Films that contain iron: mean nearest-neighbour distance, net spin moment per atom and density of states near the Fermi level

The table lists the mean nearest-neighbour distance, net spin moment per atom and density of states near the Fermi level of 8 films that contain iron, calculated with PBEsol in VASP 6.6.1.

| crystal | crystal structure | film | mean nearest-neighbour distance (Å) | net moment per atom (μB) | DOS within 0.2 eV of the Fermi level (states/eV per atom) |
|---|---|---|---|---|---|
| FeCo(110) | – | 10 Å, Co at the surface | 2.3878 | 2.2 | 0.7 |
| FeCo3(001) | C2/c | 6.1 Å | 2.4228 | 1.9 | 1.0 |
| Fe2PdPt(100) | I4/mmm | 5.7 Å | 2.5955 | 1.7 | 0.9 |
| MnFeTe2(11-20) | P-3m1 | 4.1 Å | 2.5900 | 1.5 | 1.6 |
| FeCo2Pt3(110) | P4/mmm | 5.6 Å | 2.5971 | 1.4 | 1.4 |
| FeCoSnO3(001) | – | 13 Å, Sn at the surface | 2.0707 | 1.2 | 0.5 |
| Fe9Pt5Ru6(111) | – | 11 Å, Ru at the surface | 2.5307 | 1.1 | 1.4 |
| Fe3RuSi4(001) | – | 9 Å, Ru at the surface | 2.2915 | 0.1 | 0.9 |

Of the crystals listed, FeCo2Pt3(110) has the largest mean nearest-neighbour distance (2.5971 Å) and FeCoSnO3(001) the smallest (2.0707 Å). A larger mean nearest-neighbour distance tends to accompany a higher density of states near the Fermi level, though not in every case.

Fe2PdPt(100) departs from this tendency: its mean nearest-neighbour distance is larger than that of Fe9Pt5Ru6(111) (2.5955 Å against 2.5307 Å), yet its density of states near the Fermi level is lower (0.9 states/eV per atom against 1.4 states/eV per atom). Fe2PdPt(100) and MnFeTe2(11-20) differ little in mean nearest-neighbour distance, 2.5955 Å compared with 2.5900 Å, but considerably in density of states near the Fermi level, 0.9 states/eV per atom compared with 1.6 states/eV per atom.